**Calculated density, maximum zone-centre phonon frequency without LO shift and minimum optical phonon frequency of crystals of space group P2_1/m**

The density, maximum zone-centre phonon frequency without LO shift and minimum optical phonon frequency of the 8 crystals of space group P2_1/m in the following table are calculated values, obtained with PET-OMat-S as implemented in UPET 0.3.1. Unlike the other columns, the mean atomic mass is derived from the formula rather than calculated.

```
crystal	density (g/cm³)	max. phonon at Γ, no LO shift (cm⁻¹)	mean atomic mass (u)	min. optical phonon at Γ (cm⁻¹)
NbMo3	9.438	273	95.2	-90.24
MgSb2	5.428	234	89.3	44.99
ZrHfSi2	7.758	389	81.5	114.74
Ni3Si2Ge	6.947	381	50.8	106.64
Si2GeSb4	4.402	330	88.0	-34.02
Al3CoNi2	5.979	358	42.9	121.00
ZrNbSi2	6.016	417	60.1	147.06
PdRuSi2	7.669	409	65.9	106.41
```

The minimum optical phonon frequency is highest for ZrNbSi2, at 147.06 cm⁻¹, and lowest for NbMo3, at -90.24 cm⁻¹. The mean atomic mass and the minimum optical phonon frequency tend to move in opposite directions: where the mean atomic mass is higher, the minimum optical phonon frequency is mostly lower. The tendency does not hold for every pair. MgSb2 has the higher mean atomic mass (89.3 u against 88.0 u for Si2GeSb4), yet its minimum optical phonon frequency of 44.99 cm⁻¹ is higher than that of Si2GeSb4, at -34.02 cm⁻¹. Any phonon frequency below zero in this table is an imaginary one, and it follows that the structure in question is not stable in its present form.